For 10 crystals of space group F-43m that contain tin, degree of spin polarisation near the Fermi level and mean nearest-neighbour distance were calculated with PBE using GPAW. The results are listed below.

| crystal | degree of spin polarisation (%) | mean nearest-neighbour distance (Å) |
|---|---|---|
| MnAlCoSn | 49 | 2.70 |
| MnCoNiSn | 46 | 2.61 |
| CoCuAgSn | 42 | 2.72 |
| CoNi2Sn | 60 | 2.57 |
| MnNiGeSn | 23 | 2.80 |
| MnNiRhSn | 33 | 2.68 |
| MnInNiSn | 15 | 2.87 |
| MnAlNiSn | 58 | 2.73 |
| MnGaNiSn | 14 | 2.76 |
| MnAlPtSn | 36 | 2.83 |

In most pairs of crystals, the one with the higher degree of spin polarisation near the Fermi level has the smaller mean nearest-neighbour distance. The tendency does not hold for MnAlNiSn and MnNiRhSn. With degree of spin polarisation near the Fermi level values of 58 % and 33 %, the mean nearest-neighbour distance of MnAlNiSn is larger: 2.73 Å against 2.68 Å. Down the group, mean nearest-neighbour distance rises at each step: MnAlNiSn 2.73 Å, MnGaNiSn 2.76 Å, MnInNiSn 2.87 Å. MnInNiSn has the largest mean nearest-neighbour distance, 2.87 Å, and CoNi2Sn the smallest, 2.57 Å.